**Calculated values of surface energy and mean nearest-neighbour distance for films with (100) faces**

In the table that follows, 7 films with (100) faces are listed together with their surface energy and mean nearest-neighbour distance. These values were not measured but calculated, with LDA in the unnamed plane-wave code.

```
crystal        crystal structure    film  surface energy (J/m²)  mean nearest-neighbour distance (Å)
Te(100)                     Cmmm  11.3 Å                   0.41                                3.058
HfO2(100)               P4_2/nmc   3.6 Å                   1.20                                1.965
SrLaCuO4(100)               I4mm   9.5 Å                   1.33                                2.066
SiGeN2O(100)                P2_1   9.5 Å                   1.92                                1.669
NiGe(100)                   Pnma   5.3 Å                   1.97                                2.301
Hf4CN2(100)               I4/mmm   6.7 Å                   1.98                                2.186
Cu3Pt(100)                  P2/m  12.6 Å                   2.35                                2.453
```

The highest surface energy in the table was that of Cu3Pt(100), 2.35 J/m², and the lowest was that of Te(100), 0.41 J/m². No clear relation between the mean nearest-neighbour distance and the surface energy appeared in this table.